Computed values of elastic constant C13 and lattice parameter a for crystals of space group P3m1 that contain arsenic

I used the unnamed code with PBEsol to calculate the elastic constant C13 and lattice parameter a of 8 crystals of space group P3m1 that contain arsenic. The table collects the results.

```
crystal     C13 (GPa)  a (Å)
B3AsPN           63.9   3.08
Al3AsPN          56.9   3.65
Ga3AsPN          51.3   3.68
In3AsPN          47.9   3.98
Ga2SbAsN2        41.6   3.79
Al6Sb2AsP3       37.5   4.05
In6SbAs5         30.7   4.36
Al2GaBiAs2       30.4   4.16
```

No crystal here has an elastic constant C13 above that of B3AsPN (63.9 GPa) or below that of Al2GaBiAs2 (30.4 GPa). I find that a higher elastic constant C13 usually goes with a smaller lattice parameter a here. The tendency does not hold for In3AsPN and Ga2SbAsN2. The elastic constant C13 of In3AsPN is higher (47.9 GPa against 41.6 GPa), but its lattice parameter a (3.98 Å) is larger than that of Ga2SbAsN2 (3.79 Å). Down the group, each replacement lowers the elastic constant C13: B3AsPN 63.9 GPa, Al3AsPN 56.9 GPa, Ga3AsPN 51.3 GPa, In3AsPN 47.9 GPa.

Not all of the crystals here are known to be makeable, and calculations of this kind do not decide it. Some exist only on paper.